**Point defects in crystals that contain oxygen: gap between filled and empty levels and maximum atomic spin moment**

The gap between filled and empty levels and maximum atomic spin moment shown here were obtained from r2SCAN+D3(BJ) calculations in the unnamed plane-wave code for 11 point defects in crystals that contain oxygen. The crystal structures used here had been relaxed beforehand with PBE.

| crystal | crystal structure | defect | gap between filled and empty levels (eV) | max. spin moment of an atom (μB) |
|---|---|---|---|---|
| Si2GeO6 | C2 | 16.7% N | 1.64 | 0.6 |
| Y2Si2O7 | C2/m | Si vacancy, cell of 32 atoms | 1.39 | 0.9 |
| NbBiO4 | Pnna | N-doped, cell of 48 atoms | 1.28 | 0.6 |
| HfGeO4 | I4_1/a | Ge vacancy, cell of 23 atoms | 1.15 | 0.7 |
| Ba2TiSnO6 | Pmm2 | N-doped, cell of 40 atoms | 1.08 | 0.6 |
| Mg2As2O7 | C2/m | Si-doped, cell of 33 atoms | 0.57 | 0.4 |
| Ag2O3 | Fdd2 | Ag vacancy, cell of 29 atoms | 0.22 | 1.0 |
| HfCdO3 | Cm | Hf vacancy (7-fold site), cell of 29 atoms | 0.10 | 0.5 |
| HfSiO4 | I4_1/amd | Si vacancy, cell of 35 atoms | 0.05 | 0.8 |
| Sc2TaNbO8 | P2 | Sc vacancy (site 2 of 2), cell of 23 atoms | 0.00 | 0.9 |
| La2O3 | P-3m1 | As-doped, cell of 30 atoms | 0.00 | 0.4 |

I looked for a link between gap between filled and empty levels and maximum atomic spin moment but found none that was clear in these data.